Table of density and volume per atom, crystals of four elements

The table holds calculated density and volume per atom of 12 crystals of four elements. Method: PET-OMAD-S. Program: UPET. No calculation is needed for the mean atomic mass. The formula gives it.

```
crystal      structure  mean atomic mass (u)  density (g/cm³)  volume per atom (Å³)
Mg6AsP2Br3         R32                    44             2.93                  24.7
AlIn2BP4            Cm                    49             4.03                  20.2
Li2Nb3TeS6        Amm2                    51             4.42                  19.2
Al4Ga2Sb5N        P3m1                    73             4.65                  25.9
Cs2SnI3Br3        Fmm2                   112             4.72                  39.3
Ba4Zr3HfS12        P-1                    69             4.75                  24.2
Y2Sc2AlN5       I4/mmm                    36             5.01                  12.1
MgTaVO6             Cm                    39             5.58                  11.6
Ni3PtSi3Ge          Pm                    66             8.47                  12.9
ZrTa3Si2Ge2       Fmmm                   104            10.54                  16.5
Zr3Hf5C2N6          Pm                    80            11.25                  11.8
PdIr3SiGe         Pmma                   131            15.39                  14.1
```

The volume per atom is largest for Cs2SnI3Br3 (39.3 Å³) and smallest for MgTaVO6 (11.6 Å³). Crystals with a larger volume per atom mostly have a lower density. Compare PdIr3SiGe and MgTaVO6. For PdIr3SiGe, the volume per atom is 14.1 Å³, for MgTaVO6 it is 11.6 Å³. So the volume per atom of PdIr3SiGe is larger. But the density of PdIr3SiGe, 15.39 g/cm³, is higher than that of MgTaVO6, 5.58 g/cm³. Why is PdIr3SiGe denser than MgTaVO6, with a larger volume per atom? Its mean atomic mass is higher, 131 u against 39 u. Since density is mean atomic mass over volume per atom, this fully explains it. For MgTaVO6 and Zr3Hf5C2N6, the volume per atom is close: 11.6 Å³ and 11.8 Å³. The density, however, is 5.58 g/cm³ for MgTaVO6 and 11.25 g/cm³ for Zr3Hf5C2N6.